Listed below are 12 crystals of space group Ibam that contain tin with their formation energy, lattice parameter c and volume per atom. These are calculated values, obtained with PBE in VASP 6.6.1. The mean atomic mass in the table is not a result of the calculations. It follows directly from the formula.

```
crystal       formation energy (eV/atom)  c (Å)  volume per atom (Å³)  mean atomic mass (u)
V2Fe3Sn3                            0.23  5.161                 16.19                    78
Dy2Co3Si3Sn2                       -0.50  5.651                 16.91                    82
ZnSnO3                             -1.34  5.998                 17.77                    46
Nb2V2Fe2Sn5                         0.10  5.353                 18.07                    90
Dy2Ni3Pt2Sn3                       -0.51  5.963                 19.45                   125
Nd2Mn3Ge3Sn2                       -0.33  6.098                 20.08                    91
Er2Fe2CoSn5                        -0.21  6.133                 20.36                   110
Sc4Mn2Al2Sn3                       -0.33  5.911                 20.43                    64
Er2Fe3Sn5                          -0.18  6.087                 20.54                   110
Er2Ni3Sn5                          -0.41  6.339                 20.56                   110
Er2Fe2RhSn5                        -0.32  6.185                 20.84                   114
Pr2Mn3Sn5                          -0.25  6.379                 23.01                   104
```

The volume per atom and the lattice parameter c tend to rise together: crystals with a larger volume per atom mostly show a larger lattice parameter c. For Sc4Mn2Al2Sn3 and ZnSnO3 the tendency is reversed. The volume per atom is 20.43 Å³ for Sc4Mn2Al2Sn3 and 17.77 Å³ for ZnSnO3, while the lattice parameter c is 5.911 Å and 5.998 Å, so that the lattice parameter c of Sc4Mn2Al2Sn3 is smaller despite its larger volume per atom. Of the crystals in the table, Pr2Mn3Sn5 has the largest lattice parameter c, at 6.379 Å, and V2Fe3Sn3 has the smallest lattice parameter c, at 5.161 Å. Averaged over the 4 crystals that contain erbium, the lattice parameter c is 6.186 Å. For the remaining crystals it is 5.814 Å.